This table gives the net spin moment per atom and mean nearest-neighbour distance of 8 crystals that contain manganese. The figures were calculated, using WC within Quantum ESPRESSO 7.5.

```
crystal     structure  net moment per atom (μB)  mean nearest-neighbour distance (Å)
MnZn        CsCl type                       1.4                               2.5459
MnNi3      Cu3Au type                       1.2                               2.4821
MnPdSb   half-Heusler                       1.4                               2.6576
MnNiSb   half-Heusler                       1.3                               2.5239
MnCuSb   half-Heusler                       1.4                               2.5929
MnAu        CsCl type                       2.0                               2.7417
MnPt        CsCl type                       2.2                               2.6692
MnAl        CsCl type                       0.9                               2.5258
```

As a general trend, a crystal with a larger net spin moment per atom tends to have a larger mean nearest-neighbour distance too. Compare MnNi3 with MnAl. The net spin moment per atom is 1.2 μB for MnNi3 and 0.9 μB for MnAl, so MnNi3 has the larger net spin moment per atom, but its mean nearest-neighbour distance is smaller: 2.4821 Å against 2.5258 Å. Of the crystals listed, MnPt has the largest net spin moment per atom (2.2 μB) and MnAl the smallest (0.9 μB).